The substitution energy and distance to the site's neighbours of 7 gallium-doped crystals are given in the table. All of them were obtained from calculations with PET-OMat-S in UPET 0.3.1.

```
crystal	crystal structure	defect	substitution energy (eV)	mean distance to neighbours (Å)
MgMnTeSe	Cm	Ga-doped, cell of 32 atoms	-0.084	2.9361
Au5Sn	R32	Ga-doped, cell of 24 atoms	-0.036	2.9285
SnSe2	–	Ga-doped, sheet, cell of 36 atoms	0.402	2.6689
NiTe	NiAs type	Ga-doped, +0.5% biaxial strain in the (0001) plane, cell of 32 atoms	0.767	2.7728
FeNiB2	Amm2	Ga-doped, cell of 24 atoms	2.549	2.2961
Si3GeO8	P2/m	Ga-doped, cell of 48 atoms	3.855	1.9480
TiO2	Fd-3m	Ga-doped, cell of 24 atoms	5.761	1.8336
```

There is a tendency for a larger distance to the site's neighbours to go with a lower substitution energy. It is a tendency, not a strict rule. An example that does not fit is Ga-doped NiTe, whose distance to the site's neighbours of 2.7728 Å is larger than the 2.6689 Å of Ga-doped SnSe2, while its substitution energy, at 0.767 eV, is higher than the 0.402 eV of Ga-doped SnSe2. Ga-doped TiO2 has the highest substitution energy in the table, at 5.761 eV. The lowest substitution energy belongs to Ga-doped MgMnTeSe, at −0.084 eV.

The defect energies are for neutral defects, with atoms exchanged against the pure elements.